The table below gives the substitution energy and maximum gap near the Fermi level of 12 point defects in crystals that contain germanium, all calculated with PBE in VASP.

```
crystal     crystal structure                                                                 defect  substitution energy (eV)  max. gap near the Fermi level (eV)
Mg2SiGeN4                  Pc                                              C-doped, cell of 32 atoms                      3.79                               2.144
HfGeSn2N4                  Cm                                              V-doped, cell of 32 atoms                     −1.32                               1.013
NaGe3P3                Pmc2_1                                              S-doped, cell of 28 atoms                      0.49                               1.018
GeSe                        –                                      Sb-doped, sheet, cell of 32 atoms                      1.77                               1.258
Si5Ge7                   P3m1                                              B-doped, cell of 36 atoms                      0.85                               0.379
Ge3TeSeS                   Cm  Li-doped, −1.5% biaxial strain in the (11-20) plane, cell of 24 atoms                     −1.41                               0.545
ScInSiGeO7                 P1                                              F-doped, cell of 33 atoms                      0.93                               2.610
Zn2GeSnO6                  R3                                              F-doped, cell of 40 atoms                     −0.08                               0.892
Mg2TiGeO6                  R3                                              N-doped, cell of 40 atoms                      5.21                               1.829
Si3Ge                    R-3m                                             Sb-doped, cell of 32 atoms                      1.05                               0.477
Si3GeSn2N8                 Pm                                             Bi-doped, cell of 28 atoms                      5.88                               0.358
Si7Ge                     R3m                                             Ga-doped, cell of 32 atoms                      0.62                               0.400
```

The maximum gap near the Fermi level ranges from 0.358 eV for Bi-doped Si3GeSn2N8 to 2.610 eV for F-doped ScInSiGeO7. For this set, the maximum gap near the Fermi level and the substitution energy appear unrelated. Of the crystals, 3 contain oxygen. Their mean maximum gap near the Fermi level is 1.777 eV, that of the others 0.844 eV.

All defects here are neutral. Their energies refer to atoms exchanged with the pure elements.